### Calculated mean nearest-neighbour distance and surface energy, films with (0001) faces

Below are 9 films with (0001) faces with their mean nearest-neighbour distance and surface energy. All values are calculated: AM05, run in SIESTA 5.4.2.

| crystal | crystal structure | film | mean nearest-neighbour distance (Å) | surface energy (J/m²) |
|---|---|---|---|---|
| SiO2(0001) | P3_121 | 10.9 Å | 1.6103 | 2.4 |
| GeO2(0001) | P3_221 | 5.7 Å | 1.7208 | 1.6 |
| Ti2O3(0001) | R-3c | 9.3 Å | 1.9282 | 1.8 |
| In2O3(0001) | P3_121 | 9.8 Å | 2.1176 | 1.4 |
| Al3Ni2(0001) | R-3m | 9.9 Å | 2.4900 | 1.3 |
| Mg2PtSn(0001) | P6_3/mmc | 12.6 Å | 2.7235 | 1.1 |
| Zr3Al(0001) | P6_3/mmc | 5.0 Å | 2.9060 | 1.9 |
| NaBi3(0001) | P6_3/mmc | 11.2 Å | 3.3824 | 0.3 |
| La(0001) | P6_3/mmc | 21.2 Å | 3.5985 | 0.9 |

The surface energy ranges from 0.3 J/m² for NaBi3(0001) to 2.4 J/m² for SiO2(0001). The surface energy and the mean nearest-neighbour distance tend to move in opposite directions here.

One exception: Zr3Al(0001) has a higher surface energy than In2O3(0001), 1.9 J/m² against 1.4 J/m², but its mean nearest-neighbour distance is larger, 2.9060 Å against 2.1176 Å. Mean surface energy: 1.8 J/m² for the 4 crystals that contain oxygen, 1.1 J/m² for the rest.